## Change in volume per atom, substitution energy and distance to the site's neighbours in indium-doped crystals

Below are change in volume per atom, substitution energy and distance to the site's neighbours for 11 indium-doped crystals. All values come from MACE-MPA-0+D3(BJ) calculations run in MACE 0.3.16.

```
crystal	crystal structure	defect	change in volume (%)	substitution energy (eV)	mean distance to neighbours (Å)
BiSbTe2	P3m1	In-doped, cell of 36 atoms	-0.15	0.2	2.9322
BaSi2	P4_332	In-doped, cell of 24 atoms	2.58	0.3	2.6270
GaP	R-3m	In-doped, cell of 52 atoms	0.83	0.7	2.5321
Y2CdS4	spinel	In-doped, cell of 28 atoms	-0.64	0.4	2.5231
ZnN2O6	Pa-3	In-doped, cell of 36 atoms	3.51	-0.2	2.2445
MgZnO2	P4/mmm	In-doped, +3% biaxial strain in the (001) plane, cell of 32 atoms	1.61	1.0	2.1868
TiSnO4	I-4m2	In-doped, cell of 30 atoms	1.72	1.5	2.1475
HfSnO4	Cmmm	In-doped, −0.8% biaxial strain in the (010) plane, cell of 24 atoms	0.90	7.3	2.1422
ZrHfO4	Pban	In-doped, cell of 24 atoms	2.18	7.7	2.1324
SiC	zinc blende	In-doped, cell of 54 atoms	1.80	3.4	2.1069
MgO	wurtzite	In-doped, cell of 36 atoms	2.37	3.4	2.0932
```

At 7.7 eV, the substitution energy of In-doped ZrHfO4 is the highest in the table. At −0.2 eV, that of In-doped ZnN2O6 is the lowest. In general, the distance to the site's neighbours decreases as the substitution energy increases, though not in every case. The trend does not always hold. In-doped BaSi2 has a higher substitution energy than In-doped ZnN2O6 (0.3 eV against −0.2 eV), yet its distance to the site's neighbours is larger: 2.6270 Å compared with 2.2445 Å. Crystals that contain oxygen, 6 in number, average 3.5 eV in substitution energy, compared with 1.0 eV for the rest.